This table holds calculated electron affinity and band gap for 15 films that contain gallium. I ran the calculations in VASP 6.6.1 at the r2SCAN level. I had relaxed the crystal structures with PBEsol before these calculations.

| crystal | crystal structure | film | electron affinity (eV) | band gap (eV) |
|---|---|---|---|---|
| Al5Ga3B2N10(11-20) | – | 8 Å, B at the surface | 2.8 | 2.7 |
| NbGaO4(110) | C2/m | 10.8 Å | 3.6 | 3.8 |
| Ga5SbAs4(11-20) | R3m | 4.1 Å | 3.7 | 1.7 |
| AlGa3As2P2(11-20) | R3m | 3.9 Å | 3.7 | 2.0 |
| MgGaInO4(11-20) | R3m | 8.4 Å | 3.9 | 2.3 |
| GaAs(110) | zinc blende | 8.0 Å | 3.9 | 1.3 |
| AlGaInSb3(010) | Cm | 19.9 Å | 4.0 | 0.8 |
| GaInSbAs(11-20) | R3m | 10.8 Å | 4.0 | 0.9 |
| AlGa2In2P5(11-20) | R3m | 7.9 Å | 4.0 | 1.6 |
| Al2GaSb3(11-20) | P3m1 | 8.7 Å | 4.1 | 0.9 |
| NaGaTe2(101) | I4/mcm | 13.0 Å | 4.1 | 1.1 |
| Ga2PN(11-20) | P3m1 | 7.0 Å | 4.1 | 1.4 |
| GaP(110) | zinc blende | 11.5 Å | 4.2 | 1.4 |
| GaInBiAs(11-20) | R3m | 6.6 Å | 4.4 | 0.3 |
| Al2GaAs3(100) | I-4m2 | 10.0 Å | 4.4 | 1.0 |

I find that a larger electron affinity usually goes with a smaller band gap here. I note GaP(110) and AlGaInSb3(010) as one departure from the rule. The electron affinity of GaP(110) (4.2 eV) is larger than that of AlGaInSb3(010) (4.0 eV), and still its band gap, 1.4 eV, is larger than 0.8 eV. The band gap ranges from 0.3 eV for GaInBiAs(11-20) to 3.8 eV for NbGaO4(110).